Here we look at 16 crystals of space group Pm. Their maximum zone-centre phonon frequency without LO shift, volume per atom and Poisson's ratio were calculated with MACE-MPA-0, using MACE, and are collected in the table.

\begin{tabular}{lrrr}
\hline
crystal & max. phonon at Γ, no LO shift (cm⁻¹) & volume per atom (Å³) & Poisson's ratio \\
\hline
SiGe5Sb8 & 294.17 & 32.126 & 0.31 \\
CrInH2O4 & 2271.81 & 9.247 & 0.26 \\
Zr2Ni2SiGe3 & 323.18 & 15.806 & 0.33 \\
Fe3Pd5 & 244.61 & 14.457 & 0.34 \\
ZrTi3Si2Ge2 & 391.08 & 16.147 & 0.26 \\
Zn2CdCoO4 & 499.53 & 13.388 & 0.38 \\
Nb3V3S8 & 372.66 & 18.273 & 0.23 \\
PdPt2IrSi4 & 375.48 & 14.930 & 0.32 \\
Ga7SbAs8 & 245.91 & 24.555 & 0.32 \\
Ni4SiSn3 & 315.95 & 15.740 & 0.35 \\
TiCoPt2Si4 & 392.00 & 14.471 & 0.33 \\
Ce2LuYO6 & 503.30 & 14.410 & 0.40 \\
Al3Ga2InP6 & 425.92 & 21.736 & 0.29 \\
YScAl2N4 & 668.70 & 13.122 & 0.31 \\
SiGePb2O8 & 731.29 & 11.664 & 0.29 \\
ZrPt7Si8 & 374.99 & 15.749 & 0.37 \\
\hline
\end{tabular}

If we sort the crystals by Poisson's ratio, the maximum zone-centre phonon frequency without LO shift goes up and down without a clear pattern. Looking down the Poisson's ratio column, the largest value belongs to Ce2LuYO6 (0.40) and the smallest to Nb3V3S8 (0.23).